## The elastic constant C11, heat capacity at 300 K and maximum zone-centre phonon frequency without LO shift of crystals of two elements

With PBEsol in VASP, the elastic constant C11, heat capacity at 300 K and maximum zone-centre phonon frequency without LO shift were calculated for 9 crystals of two elements, and the table collects the results.

```
crystal   structure  C11 (GPa)  isobaric heat capacity at 300 K (J/(K·mol of atoms))  max. phonon at Γ, no LO shift (cm⁻¹)
Si7Ge           R3m      179.3                                                  20.4                                500.31
FeS2           Pa-3      455.6                                                  20.3                                441.49
Al3Ni         P-6m2      139.9                                                  23.5                                353.86
LiCd          Fd-3m       49.1                                                  24.1                                334.59
Ag2F      CdI2 type      129.3                                                  25.3                                261.25
BaMg2      P6_3/mmc       43.1                                                  25.4                                226.65
HfZn3    Cu3Au type      145.8                                                  25.0                                195.64
Hg2Pd        P4/mmm      140.3                                                  25.1                                180.13
ZrZn      CsCl type      152.9                                                  24.4                                180.05
```

The elastic constant C11 and the heat capacity at 300 K tend to move in opposite directions across the table. An exception is Hg2Pd: its elastic constant C11 is higher than that of LiCd (140.3 GPa against 49.1 GPa), yet its heat capacity at 300 K is higher (25.1 J/(K·mol of atoms) against 24.1 J/(K·mol of atoms)). In the table, the highest elastic constant C11 belongs to FeS2 (455.6 GPa) and the lowest elastic constant C11 to BaMg2 (43.1 GPa).